Formation energy, maximum zone-centre phonon frequency without LO shift and mean nearest-neighbour distance across crystals of three elements

Calculated values of the formation energy, maximum zone-centre phonon frequency without LO shift and mean nearest-neighbour distance are reported here for 10 crystals of three elements. All calculations used SevenNet-l3i5 as implemented in SevenNet 0.13.0.

```
crystal     structure  formation energy (eV/atom)  max. phonon at Γ, no LO shift (cm⁻¹)  mean nearest-neighbour distance (Å)
LaPO4            Cmcm                     -2.6813                                  1059                                1.773
AlAsO4         P3_221                     -1.9761                                   959                                1.715
Zr3HfO8         P-43m                     -3.3503                                   714                                2.101
Sc2ZnO4        spinel                     -2.9099                                   582                                2.069
CoWSi    half-Heusler                     -0.2709                                   390                                2.406
Ti2MnFe        P4/mmm                     -0.4750                                   324                                2.568
TaMn2Al       Heusler                     -0.3422                                   322                                2.595
Sn4Se7S            C2                     -0.3248                                   309                                2.545
ScVCu2         P4/mmm                     -0.0047                                   212                                2.664
YTi3N           Pm-3m                     -0.5955                                   170                                2.354
```

Among the crystals listed, ScVCu2 has the highest formation energy (-0.0047 eV/atom) and Zr3HfO8 the lowest (-3.3503 eV/atom). The table shows a tendency for formation energy and mean nearest-neighbour distance to increase together: where the formation energy is higher, the mean nearest-neighbour distance is mostly larger.

AlAsO4 and Zr3HfO8 run against this tendency. The formation energy of AlAsO4 is higher (-1.9761 eV/atom against -3.3503 eV/atom), yet its mean nearest-neighbour distance is smaller (1.715 Å against 2.101 Å). A further exception concerns CoWSi and Ti2MnFe. CoWSi has the higher formation energy (-0.2709 eV/atom against -0.4750 eV/atom), yet its mean nearest-neighbour distance (2.406 Å) is smaller than that of Ti2MnFe (2.568 Å). The 4 crystals that contain oxygen have a mean formation energy of -2.7294 eV/atom, compared with -0.3355 eV/atom for the rest.